### Outward shift of the neighbours, defect formation energy and maximum shift of a host atom of point defects in crystals that contain cadmium

Calculated with r2SCAN in VASP, the outward shift of the neighbours, defect formation energy and maximum shift of a host atom of 15 point defects in crystals that contain cadmium are listed here.

```
crystal      crystal structure                                                       defect  mean outward shift of neighbours (Å)  defect formation energy (eV)  max. shift of a host atom (Å)
Cd2SeS                    P3m1             Se-on-S antisite (site 2 of 2), cell of 32 atoms                                 0.077                         0.092                          0.090
ZnCd5Se4S2                P3m1             Se-on-S antisite (site 1 of 2), cell of 36 atoms                                 0.085                         0.103                          0.104
MgZn2CdO4                  R3m                                 Cd vacancy, cell of 31 atoms                                 0.117                         4.838                          0.125
Mg3Zn2CdSe6               P3m1                   Mg vacancy (site 2 of 3), cell of 35 atoms                                -0.110                         5.416                          0.156
BeCdSn2As4               I-42m                                 Be vacancy, cell of 31 atoms                                -0.153                         2.235                          0.181
Cd2Hg2Te3Se                R3m  Te-on-Hg antisite (next to 3 Se and 1 Te), cell of 32 atoms                                 0.082                         1.637                          0.243
Mg2CdHgTe4                  Pm                   Mg vacancy (site 1 of 2), cell of 31 atoms                                -0.193                         4.018                          0.289
Na2CdPb                  F-43m                                 Cd vacancy, cell of 31 atoms                                -0.239                         0.621                          0.476
In2CdSe4                 P-42m                                 Se vacancy, cell of 27 atoms                                -0.115                         2.345                          0.544
Mg2ZnCdS4                  R3m          S vacancy (next to 3 Mg and 1 Zn), cell of 31 atoms                                -0.228                         4.448                          0.586
CdPb4Te4S                  R3m            Te-on-Pb antisite (site 2 of 4), cell of 30 atoms                                -0.012                         2.019                          0.610
Cd2AsP3                     C2                    P vacancy (next to 2 P), cell of 23 atoms                                -0.590                         2.222                          0.653
Cd4TeSeS2                 Amm2                          Cd-on-Te antisite, cell of 32 atoms                                -0.069                         3.026                          0.759
GaCd2AgSe4              Pmn2_1                   Se vacancy (site 2 of 3), cell of 31 atoms                                -0.576                         2.692                          1.413
MgCd2Hg3Te6               P3m1         Te vacancy (next to 3 Hg and 1 Mg), cell of 35 atoms                                -0.076                         1.409                          1.807
```

The defect formation energy is highest for the Mg vacancy in Mg3Zn2CdSe6 and lowest for the Se-on-S antisite in Cd2SeS. Across these crystals, outward shift of the neighbours and defect formation energy appear unrelated. The 5 crystals that contain magnesium have a mean defect formation energy of 4.026 eV, the others one of 1.699 eV. The defects carry no charge, and their energies assume exchange of atoms with the pure elements.